Survey of crystals of space group P-4 with respect to effective hole mass and formation energy

The table below lists the effective hole mass and formation energy of 19 crystals of space group P-4, calculated with PBEsol in VASP.

| crystal | hole mass (mₑ) | formation energy (eV/atom) |
|---|---|---|
| Na3LiGa4S8 | 0.63 | −0.97 |
| AlGaAg2Se2S2 | 0.39 | −0.56 |
| ZnSiAsP | 0.23 | −0.23 |
| Ge3SnSe8 | 0.38 | −0.23 |
| Hf3SnSe8 | 1.36 | −0.75 |
| Na6AsPSe8 | 0.74 | −0.71 |
| AlGa3In4N8 | 0.20 | −0.39 |
| La2Y2ScAl3O12 | 1.09 | −3.45 |
| GaCuSeS | 0.25 | −0.53 |
| AlCuSeS | 0.52 | −0.71 |
| Mg5Cd3S8 | 0.55 | −1.12 |
| NaLi3Ga4S8 | 0.60 | −1.01 |
| ZrSnSe2S2 | 1.05 | −0.65 |
| ZnSnAsP | 0.07 | −0.16 |
| Ti3SnSe8 | 1.23 | −0.66 |
| Sr4MgCdSi4O14 | 2.78 | −2.92 |
| AlAgSeS | 0.53 | −0.66 |
| Al2Ga2SbAsP2 | 0.20 | −0.34 |
| Ta3VS10 | 0.72 | −0.60 |

There is a general tendency for the effective hole mass to be smaller in crystals with a higher formation energy. One departure from the trend concerns Ti3SnSe8 and Mg5Cd3S8. With a formation energy of −0.66 eV/atom, Ti3SnSe8 lies above Mg5Cd3S8 at −1.12 eV/atom, but its effective hole mass, 1.23 mₑ, is larger than that of Mg5Cd3S8, 0.55 mₑ.